Listed below are 10 point defects in crystals that contain nitrogen with their substitution energy, change in volume per atom and density of states near the Fermi level. The values were calculated in the unnamed code at the LDA level.

```
crystal     crystal structure                      defect  substitution energy (eV)  change in volume (%)  DOS within 0.4 eV of the Fermi level (states/eV per atom)
Ti6C5N                   C2/m   O-doped, cell of 36 atoms                     -4.58                 -0.25                                                       0.24
ZrHf2Ti2N5                R3m  Ta-doped, cell of 40 atoms                      1.55                 -0.66                                                       0.34
Hf4CN2                 I4/mmm   B-doped, cell of 35 atoms                      3.32                  1.13                                                       0.42
TaCr3CN3                 P3m1  Si-doped, cell of 32 atoms                      2.54                  3.28                                                       0.48
Zr2NbMoN4                Pmm2  Ta-doped, cell of 32 atoms                      0.18                 -0.02                                                       0.38
Nb2CN                    R-3m  Sb-doped, cell of 28 atoms                      5.84                  1.76                                                       0.34
YIn3N4                  Pm-3m  Si-doped, cell of 32 atoms                      4.70                  4.80                                                       0.15
MoN                    P6_3mc   O-doped, cell of 32 atoms                     -1.19                  0.14                                                       0.37
Hf3TaNb2N6               P3m1   V-doped, cell of 48 atoms                      1.52                 -1.06                                                       0.31
Al2Ga4PN5                P3m1  Zn-doped, cell of 48 atoms                      1.96                  0.03                                                       0.04
```

The calculated substitution energy was highest for Sb-doped Nb2CN (5.84 eV) and lowest for O-doped Ti6C5N (-4.58 eV). The substitution energy tended to follow the change in volume per atom. Crystals whose change in volume per atom was larger generally showed a higher substitution energy. One counterexample was O-doped MoN, whose change in volume per atom of 0.14 % was larger than that of Ta-doped ZrHf2Ti2N5, at -0.66 %. Its substitution energy, -1.19 eV, was nevertheless lower than the 1.55 eV found for Ta-doped ZrHf2Ti2N5. Defect energies were for neutral defects, with atoms exchanged with the pure elements.